Fermi velocity and degree of spin polarisation near the Fermi level of elemental crystals

6 elemental crystals with their Fermi velocity and degree of spin polarisation near the Fermi level, calculated with PBE in FLEUR. Prior structure relaxation: PBEsol.

\begin{tabular}{lrrr}
\hline
crystal & structure & mean Fermi velocity (×10⁵ m/s) & degree of spin polarisation (\%) \\
\hline
Ir & bcc & 3.91 & 14.1 \\
Co & fcc & 3.84 & 73.6 \\
Co & bcc & 3.33 & 79.6 \\
Co & Cmcm & 3.05 & 63.1 \\
Ni & fcc & 2.95 & 78.7 \\
Tm & hcp & 0.34 & 91.2 \\
\hline
\end{tabular}

On the whole, the higher the degree of spin polarisation near the Fermi level, the lower the Fermi velocity. For Co (fcc) the degree of spin polarisation near the Fermi level is higher than for Co (Cmcm) (73.6 %, 63.1 %), but the Fermi velocity is higher (3.84 ×10⁵ m/s, 3.05 ×10⁵ m/s). The highest degree of spin polarisation near the Fermi level belongs to Tm at 91.2 %, the lowest degree of spin polarisation near the Fermi level to Ir at 14.1 %.